Crystals of three elements: minimum direct gaps

Using ABINIT and G0W0@PBE, I worked out the minimum direct gaps of 16 crystals of three elements. The results are gathered in the table. I used crystal structures that had already been relaxed with PBE. Unlike the other values, the mean atomic mass comes straight from the chemical formula.

```json
[
  {"crystal": "YH2Cl", "structure": "P6/mmm", "minimum direct gap (eV)": 2.58, "mean atomic mass (u)": 31.59},
  {"crystal": "LaAlO3", "structure": "cubic perovskite", "minimum direct gap (eV)": 4.79, "mean atomic mass (u)": 42.78},
  {"crystal": "ScAlN2", "structure": "P3m1", "minimum direct gap (eV)": 4.33, "mean atomic mass (u)": 24.99},
  {"crystal": "KTaO3", "structure": "cubic perovskite", "minimum direct gap (eV)": 4.04, "mean atomic mass (u)": 53.61},
  {"crystal": "TaAgO3", "structure": "cubic perovskite", "minimum direct gap (eV)": 3.56, "mean atomic mass (u)": 67.36},
  {"crystal": "BaTiO3", "structure": "P4mm", "minimum direct gap (eV)": 3.90, "mean atomic mass (u)": 46.64},
  {"crystal": "TiSiO4", "structure": "Cmmm", "minimum direct gap (eV)": 2.71, "mean atomic mass (u)": 23.32},
  {"crystal": "CsTlCl2", "structure": "P-3m1", "minimum direct gap (eV)": 5.68, "mean atomic mass (u)": 102.05},
  {"crystal": "LiScO2", "structure": "P-6m2", "minimum direct gap (eV)": 5.32, "mean atomic mass (u)": 20.97},
  {"crystal": "LaScO3", "structure": "cubic perovskite", "minimum direct gap (eV)": 3.54, "mean atomic mass (u)": 46.37},
  {"crystal": "Al2InSb3", "structure": "P3m1", "minimum direct gap (eV)": 0.97, "mean atomic mass (u)": 89.01},
  {"crystal": "GeSnO3", "structure": "Amm2", "minimum direct gap (eV)": 3.34, "mean atomic mass (u)": 47.87},
  {"crystal": "TaBiO4", "structure": "Cmmm", "minimum direct gap (eV)": 2.87, "mean atomic mass (u)": 75.65},
  {"crystal": "ScTaO4", "structure": "P-4m2", "minimum direct gap (eV)": 4.24, "mean atomic mass (u)": 48.32},
  {"crystal": "Ga3As2P", "structure": "P3m1", "minimum direct gap (eV)": 0.95, "mean atomic mass (u)": 65.00},
  {"crystal": "BaClF", "structure": "P4/nmm", "minimum direct gap (eV)": 8.20, "mean atomic mass (u)": 63.93}
]
```

The largest minimum direct gap in the table belongs to BaClF, at 8.20 eV, and the smallest to Ga3As2P, at 0.95 eV. I looked for a link between the mean atomic mass and the minimum direct gap in these crystals and did not find a clear one. For Ga3As2P and BaClF, the mean atomic masses of 65.00 u and 63.93 u are practically the same, while the minimum direct gaps of 0.95 eV and 8.20 eV differ clearly.